Table of maximum shift of a host atom and density of states near the Fermi level: molybdenum vacancies in crystals that contain nitrogen

The table lists maximum shift of a host atom and density of states near the Fermi level for 19 molybdenum vacancies in crystals that contain nitrogen, calculated with PBEsol in VASP.

| crystal | crystal structure | defect | max. shift of a host atom (Å) | DOS within 0.4 eV of the Fermi level (states/eV per atom) |
|---|---|---|---|---|
| W2MoN3 | P-6m2 | Mo vacancy, cell of 23 atoms | 0.09 | 0.450 |
| Hf2NbMoN4 | P-6m2 | Mo vacancy, cell of 31 atoms | 0.09 | 0.393 |
| CrMo2N3 | P-6m2 | Mo vacancy, cell of 23 atoms | 0.09 | 0.583 |
| WMo3N4 | P-3m1 | Mo vacancy (site 2 of 2), cell of 31 atoms | 0.09 | 0.385 |
| TaWMoN3 | P3m1 | Mo vacancy, cell of 23 atoms | 0.09 | 0.277 |
| NbMo3N4 | P-6m2 | Mo vacancy (site 2 of 2), cell of 31 atoms | 0.10 | 0.357 |
| TaMoCN | P3m1 | Mo vacancy (site 2 of 2), cell of 31 atoms | 0.11 | 0.374 |
| W4MoN5 | P-6m2 | Mo vacancy, cell of 39 atoms | 0.12 | 0.466 |
| TiMoN2 | P3m1 | Mo vacancy (site 2 of 2), cell of 31 atoms | 0.12 | 0.492 |
| TiNb2MoN4 | Pmm2 | Mo vacancy, cell of 31 atoms | 0.13 | 0.288 |
| W2Mo3N5 | P-6m2 | Mo vacancy (site 1 of 2), cell of 39 atoms | 0.13 | 0.487 |
| MoN | P6_3/mmc | Mo vacancy (site 1 of 2), cell of 31 atoms | 0.17 | 0.397 |
| WMoN2 | P3m1 | Mo vacancy (site 1 of 2), cell of 31 atoms | 0.17 | 0.369 |
| La2TiMoN4 | P-6m2 | Mo vacancy, cell of 31 atoms | 0.18 | 0.362 |
| WMoN | I-4m2 | Mo vacancy, cell of 29 atoms | 0.18 | 0.505 |
| TaW2MoN4 | P3m1 | Mo vacancy, cell of 31 atoms | 0.18 | 0.519 |
| HfMoCN | P-6 | Mo vacancy (3-fold site), cell of 35 atoms | 0.20 | 0.320 |
| TiMoCN | P3m1 | Mo vacancy (next to 3 C and 3 N), cell of 31 atoms | 0.23 | 0.490 |
| RuMoN2 | P6_3/mmc | Mo vacancy, cell of 31 atoms | 0.33 | 0.700 |

Sorting by maximum shift of a host atom leaves the density of states near the Fermi level without a clear pattern. Of all entries, the Mo vacancy in RuMoN2 has the highest density of states near the Fermi level (0.700 states/eV per atom) and the Mo vacancy in TaWMoN3 the lowest (0.277 states/eV per atom).